The following table gives effective hole mass and formation energy for 6 crystals that contain vanadium, as calculated by VASP at the PBEsol level. The column for mean atomic mass is computed from the formula alone.

| crystal | structure | hole mass (mₑ) | mean atomic mass (u) | formation energy (eV/atom) |
|---|---|---|---|---|
| Cs2LiVS4 | Fddd | 2.1 | 56.5 | -1.23 |
| V2MoO8 | Cmm2 | 1.9 | 29.6 | -2.20 |
| Li4TaNbVBiO12 | R3 | 2.1 | 37.7 | -2.26 |
| NbVO5 | Pm | 2.0 | 32.0 | -2.48 |
| NbVO5 | Cc | 2.7 | 32.0 | -2.54 |
| Lu2VPO8 | I-4m2 | 8.2 | 46.7 | -3.08 |

Effective hole mass and formation energy tend to move in opposite directions across the table. The tendency does not hold for Cs2LiVS4 compared with NbVO5 (Pm). Although Cs2LiVS4 has the larger effective hole mass (2.1 mₑ, against 2.0 mₑ for NbVO5 (Pm)), its formation energy of -1.23 eV/atom is higher than the -2.48 eV/atom of NbVO5 (Pm). The highest formation energy in the table is that of Cs2LiVS4 (-1.23 eV/atom), the lowest that of Lu2VPO8 (-3.08 eV/atom).